Formation energy and mean nearest-neighbour distance across crystals that contain tantalum

14 crystals that contain tantalum listed. Their formation energy and mean nearest-neighbour distance were calculated with r2SCAN, run in the unnamed code.

```json
[
  {"crystal": "TaW7", "structure": "Pm-3", "formation energy (eV/atom)": 0.1157, "mean nearest-neighbour distance (Å)": 2.6115},
  {"crystal": "Ta5Nb", "structure": "R-3m", "formation energy (eV/atom)": 0.1075, "mean nearest-neighbour distance (Å)": 2.8292},
  {"crystal": "Ta3Co7Mo3", "structure": "R3m", "formation energy (eV/atom)": -0.0427, "mean nearest-neighbour distance (Å)": 2.4646},
  {"crystal": "TaNi6Ir2Si3", "structure": "Pm", "formation energy (eV/atom)": -0.4509, "mean nearest-neighbour distance (Å)": 2.3495},
  {"crystal": "TaNb2WC4", "structure": "P4/mmm", "formation energy (eV/atom)": -0.4665, "mean nearest-neighbour distance (Å)": 2.2216},
  {"crystal": "Ta3WC4", "structure": "Pm-3m", "formation energy (eV/atom)": -0.4811, "mean nearest-neighbour distance (Å)": 2.2187},
  {"crystal": "Ta3MoSi2", "structure": "Fmm2", "formation energy (eV/atom)": -0.5262, "mean nearest-neighbour distance (Å)": 2.5787},
  {"crystal": "TaCu3Se2S2", "structure": "Cmm2", "formation energy (eV/atom)": -0.6731, "mean nearest-neighbour distance (Å)": 2.3506},
  {"crystal": "TaNb5CN5", "structure": "P3m1", "formation energy (eV/atom)": -1.0338, "mean nearest-neighbour distance (Å)": 2.1845},
  {"crystal": "TaNb3N4", "structure": "Pmm2", "formation energy (eV/atom)": -1.3363, "mean nearest-neighbour distance (Å)": 2.2212},
  {"crystal": "Ba3TaRu2O9", "structure": "P4/mmm", "formation energy (eV/atom)": -2.4801, "mean nearest-neighbour distance (Å)": 2.1563},
  {"crystal": "TaCrO4", "structure": "I4_1md", "formation energy (eV/atom)": -2.8331, "mean nearest-neighbour distance (Å)": 1.9496},
  {"crystal": "TaVAl2O8", "structure": "I-4", "formation energy (eV/atom)": -2.8528, "mean nearest-neighbour distance (Å)": 1.7885},
  {"crystal": "MgTa2O6", "structure": "Amm2", "formation energy (eV/atom)": -2.8954, "mean nearest-neighbour distance (Å)": 1.8674}
]
```

Most crystals here follow one pattern. The higher the formation energy, the larger the mean nearest-neighbour distance. A few break it. Not all pairs follow. For TaNi6Ir2Si3, formation energy is −0.4509 eV/atom and mean nearest-neighbour distance is 2.3495 Å. For Ta3MoSi2, formation energy is −0.5262 eV/atom and mean nearest-neighbour distance is 2.5787 Å. So the higher formation energy comes with the smaller mean nearest-neighbour distance here.